Point defects in crystals that contain tellurium: density of states near the Fermi level and defect formation energy

The values below are calculated with PBEsol in VASP and cover the density of states near the Fermi level and defect formation energy of 14 point defects in crystals that contain tellurium.

```
crystal     crystal structure                                                            defect  DOS within 0.4 eV of the Fermi level (states/eV per atom)  defect formation energy (eV)
Mo4Te6SeS                   –  Mo vacancy (next to 2 Mo, 1 S and 5 Te), sheet, cell of 23 atoms                                                      0.411                          1.95
InTe                rock salt                                  N interstitial, cell of 33 atoms                                                      0.405                          1.87
PdPtTe4                  P2/m              Te vacancy (next to 2 Pd and 1 Pt), cell of 23 atoms                                                      0.456                          1.69
Zr2GaBiTe2              P-4m2                               Ga-on-Te antisite, cell of 24 atoms                                                      0.343                          1.53
GaIn2Te2Se               P3m1                                      Se vacancy, cell of 23 atoms                                                      0.360                          1.40
In4Te3                   R-3m                 In-on-Te antisite (site 2 of 2), cell of 28 atoms                                                      0.406                          1.32
PtTe                     R-3m                                 Pt interstitial, cell of 29 atoms                                                      0.446                          1.23
BiSb3Te6                   Cm                        Sb vacancy (site 2 of 3), cell of 29 atoms                                                      0.296                          1.16
MnTe                NiAs type                                 Mn interstitial, cell of 37 atoms                                                      0.519                          1.06
Mn3Te2Se                P-3m1                Te-on-Mn antisite (next to 6 Te), cell of 24 atoms                                                      0.792                          1.03
AgSbTe2                  R-3m                               Te-on-Ag antisite, cell of 28 atoms                                                      0.359                          0.59
PtSnTe4                  P2/m                                 Pt interstitial, cell of 25 atoms                                                      0.417                          0.43
PdPtTe2Se2               P3m1                                 Pd interstitial, cell of 37 atoms                                                      0.401                          0.19
Nb5Te4                   I4/m                                  H interstitial, cell of 28 atoms                                                      0.614                         -0.18
```

Across the table, the defect formation energy does not follow the density of states near the Fermi level in any clear way. The Te-on-Mn antisite in Mn3Te2Se has the highest density of states near the Fermi level in the table (0.792 states/eV per atom), and the Sb vacancy in BiSb3Te6 has the lowest density of states near the Fermi level (0.296 states/eV per atom). All defects are neutral, and their energies refer to atoms exchanged with the pure elements.